We calculated the change in volume per atom, substitution energy and distance to the site's neighbours of 12 indium-doped crystals. The method was PET-MAD-S 1.6. The calculations ran in UPET.

| crystal | crystal structure | defect | change in volume (%) | substitution energy (eV) | mean distance to neighbours (Å) |
|---|---|---|---|---|---|
| LiAl | Fd-3m | In-doped, cell of 32 atoms | 2.7 | 1.353 | 2.815 |
| TiSiC2 | P6_3mc | In-doped, cell of 32 atoms | 2.6 | 2.974 | 2.176 |
| SrAuSi3 | I4mm | In-doped, cell of 25 atoms | 2.6 | 1.667 | 2.694 |
| ScCuSi | P-62m | In-doped, cell of 27 atoms | 2.4 | 0.859 | 2.709 |
| SiGe11 | Cm | In-doped, cell of 24 atoms | 2.0 | 0.392 | 2.556 |
| Si7Ge3 | C2 | In-doped, cell of 30 atoms | 1.8 | 0.931 | 2.546 |
| HfSn3O8 | P2/m | In-doped, cell of 24 atoms | 1.4 | 2.152 | 2.144 |
| CdSnSe2 | P4/mmm | In-doped, cell of 32 atoms | 0.9 | 0.083 | 3.086 |
| AuPd | P4/mmm | In-doped, cell of 32 atoms | 0.8 | −1.376 | 2.867 |
| Cu2SnBi | P-6m2 | In-doped, cell of 32 atoms | −0.1 | −0.106 | 2.773 |
| MgCdHgS3 | P3m1 | In-doped, cell of 24 atoms | −0.2 | −0.927 | 2.493 |
| Pb5TeSeS3 | R3m | In-doped, cell of 40 atoms | −0.7 | 0.508 | 2.748 |

The change in volume per atom and the substitution energy tend to rise together. There may be exceptions. Not every pair follows the trend. For In-doped ScCuSi, the change in volume per atom is 2.4 % and the substitution energy is 0.859 eV. For In-doped HfSn3O8, they are 1.4 % and 2.152 eV. So In-doped ScCuSi has the larger change in volume per atom but the lower substitution energy. In-doped AuPd and In-doped Pb5TeSeS3 also depart from the tendency: In-doped AuPd has the larger change in volume per atom (0.8 % against −0.7 %), yet its substitution energy is lower (−1.376 eV against 0.508 eV). Group the crystals by whether they contain silicon. There are 5 that do, with a mean substitution energy of 1.365 eV. The others have a mean substitution energy of 0.241 eV. The defect energies assume neutral defects. They also assume that atoms go to or come from the pure elements.